Outward shift of the neighbours and maximum shift of a host atom across a set of point defects in crystals that contain arsenic

Here we look at 10 point defects in crystals that contain arsenic. For each one, the outward shift of the neighbours and maximum shift of a host atom were computed with GFN1-xTB, using tblite, and the results are collected in the table.

<table>
<tr><th>crystal</th><th>crystal structure</th><th>defect</th><th>mean outward shift of neighbours (Å)</th><th>max. shift of a host atom (Å)</th></tr>
<tr><td>Ga2AsP</td><td>R3m</td><td>P-on-As antisite, cell of 28 atoms</td><td>-0.04</td><td>0.04</td></tr>
<tr><td>GaAs</td><td>NiAs type</td><td>As-on-Ga antisite, cell of 36 atoms</td><td>-0.03</td><td>0.06</td></tr>
<tr><td>Al5GaAs3P3</td><td>P3m1</td><td>As-on-P antisite (site 3 of 3), cell of 48 atoms</td><td>0.05</td><td>0.07</td></tr>
<tr><td>Ga3AlAs4</td><td>I-42m</td><td>As-on-Al antisite, cell of 40 atoms</td><td>0.25</td><td>0.25</td></tr>
<tr><td>Al5SbAs3P</td><td>R3m</td><td>Sb-on-P antisite, cell of 40 atoms</td><td>0.19</td><td>0.33</td></tr>
<tr><td>Al6SbAsP4</td><td>Cm</td><td>P-on-Al antisite (site 2 of 6), cell of 36 atoms</td><td>0.05</td><td>0.37</td></tr>
<tr><td>Al2AsP</td><td>P-4m2</td><td>As-on-Al antisite, cell of 32 atoms</td><td>0.13</td><td>0.42</td></tr>
<tr><td>Al4As3P</td><td>Pmm2</td><td>As-on-Al antisite (next to 2 As and 2 P), cell of 32 atoms</td><td>0.11</td><td>0.44</td></tr>
<tr><td>In2AsP</td><td>R3m</td><td>P vacancy, +3% biaxial strain in the (0001) plane, cell of 27 atoms</td><td>-0.34</td><td>1.08</td></tr>
<tr><td>Al2In3AsP4</td><td>R3m</td><td>Al vacancy (site 1 of 2), cell of 29 atoms</td><td>-0.67</td><td>2.08</td></tr>
</table>

It is worth checking whether outward shift of the neighbours and maximum shift of a host atom are related. In this table they show no clear connection. The largest outward shift of the neighbours belongs to the As-on-Al antisite in Ga3AlAs4 (0.25 Å), the smallest to the Al vacancy in Al2In3AsP4 (-0.67 Å).